# Calculated minimum optical phonon frequency, shear modulus and Poisson's ratio of crystals of space group C222

This report covers 8 crystals of space group C222. Their minimum optical phonon frequency, shear modulus and Poisson's ratio were obtained from PBEsol calculations carried out in the unnamed plane-wave code and are given in the following table.

| crystal | min. optical phonon at Γ (cm⁻¹) | shear modulus (GPa) | Poisson's ratio |
|---|---|---|---|
| Ti2VSi4Ge2 | 119.37 | 128.9 | 0.17 |
| AlGa2In3Sb6 | 42.04 | 24.1 | 0.28 |
| TiTa2Si6 | 103.55 | 145.9 | 0.19 |
| Ti2NbSi4Ge2 | 119.77 | 129.5 | 0.18 |
| NbMo2Si6 | 176.93 | 160.1 | 0.19 |
| TaW2Ge6 | 103.31 | 116.3 | 0.24 |
| WMo2Si6 | 170.17 | 159.6 | 0.21 |
| Ti2TaSi4Ge2 | 112.93 | 131.7 | 0.18 |

A higher shear modulus is, for the most part, accompanied by a higher minimum optical phonon frequency. The comparison of TiTa2Si6 with Ti2VSi4Ge2 runs against this tendency. Although the shear modulus of TiTa2Si6 is higher, at 145.9 GPa compared with 128.9 GPa, its minimum optical phonon frequency of 103.55 cm⁻¹ is lower than the 119.37 cm⁻¹ of Ti2VSi4Ge2. The minimum optical phonon frequency follows no uniform direction along the series Ti2VSi4Ge2 119.37 cm⁻¹, Ti2NbSi4Ge2 119.77 cm⁻¹, Ti2TaSi4Ge2 112.93 cm⁻¹, although only one element is replaced down its group. At the upper end of the range, NbMo2Si6 reaches a minimum optical phonon frequency of 176.93 cm⁻¹. At the lower end stands AlGa2In3Sb6, with 42.04 cm⁻¹. It remains outside the scope of such calculations to show whether all these crystals can be made, and some are known only on paper.